None of the values in this table are measured. The lattice parameter a and c/a ratio of these 7 crystals of space group I-4 come from PBEsol calculations carried out in the unnamed code.

```
crystal     a (Å)    c/a
CdIn2Te4     6.23  1.992
ZnCu2GeS4    5.27  1.991
Al2CdS4      5.52  1.839
CdGa2Te4     6.11  1.931
Cu2ZnSnSe4   5.66  2.000
Cu2ZnSnS4    5.37  2.001
In2HgTe4     6.23  1.991
```

Of all the crystals listed, Cu2ZnSnS4 has the largest c/a ratio (2.001) and Al2CdS4 the smallest (1.839). In this table there is no clear relation between lattice parameter a and c/a ratio. Among the crystals that contain cadmium, of which there are 3, the c/a ratio averages 1.921. The rest of the table averages 1.996.